Table of band gap and formation energy for crystals that contain calcium

Below are band gap and formation energy for 8 crystals that contain calcium. All numbers come from N12 calculations run in VASP 6.6.1.

| crystal | band gap (eV) | formation energy (eV/atom) |
|---|---|---|
| Ca2LiRuO6 (I4/m) | 0.00 | -1.7870 |
| Ca3V2O8 (C2/m) | 3.33 | -2.7465 |
| CaPdTe (I4_1md) | 0.00 | -0.9130 |
| CaMgInAgSe4 (I-4) | 1.39 | -0.8191 |
| CaS2 (Immm) | 0.31 | -1.1545 |
| Ca3Nb2O8 (C2/m) | 4.40 | -2.8514 |
| Ca2InAgSe4 (I-42m) | 1.40 | -0.9476 |
| Ca3NbVO8 (Cm) | 3.42 | -2.7893 |

Sorting by band gap puts the crystals roughly, but not strictly, in order of falling formation energy. Compare CaMgInAgSe4 with Ca2LiRuO6. The band gap of CaMgInAgSe4 is 1.39 eV, that of Ca2LiRuO6 0.00 eV, and yet the formation energy of CaMgInAgSe4 (-0.8191 eV/atom) is higher than that of Ca2LiRuO6 (-1.7870 eV/atom).

Caution: being calculated does not mean a crystal can be made. Some in this list exist only on paper.